**Calculated elastic constant C12 and basal-plane lattice thermal conductivity at 300 K for crystals that contain arsenic**

The table lists the elastic constant C12 and basal-plane lattice thermal conductivity at 300 K of 8 crystals that contain arsenic, calculated with PET-MAD-S 1.6+D3(BJ) in UPET.

```
crystal   structure  C12 (GPa)  basal-plane lattice thermal conductivity at 300 K (W/(m K))
GaAsS4          I-4       5.10                                                          4.9
InAsS4          I-4       8.81                                                          2.6
AsTeI          P3m1      16.96                                                          5.7
AlGa4As5        R3m      39.26                                                         35.7
Ga6As5P        P3m1      45.27                                                         33.5
In6As5P        P3m1      45.68                                                         21.3
CaAlAsO      P6_3mc      48.62                                                         11.0
Al6As5P        P3m1      50.15                                                         71.1
```

The elastic constant C12 peaks at 50.15 GPa for Al6As5P and bottoms out at 5.10 GPa for GaAsS4. In most pairs of crystals, the one with the higher basal-plane lattice thermal conductivity at 300 K also has the higher elastic constant C12. Compare AlGa4As5 with CaAlAsO: AlGa4As5 has the higher basal-plane lattice thermal conductivity at 300 K (35.7 W/(m K) versus 11.0 W/(m K)) but the lower elastic constant C12 (39.26 GPa versus 48.62 GPa). Al6As5P 50.15 GPa, Ga6As5P 45.27 GPa, In6As5P 45.68 GPa: one element moves down its group, yet the elastic constant C12 follows no single direction.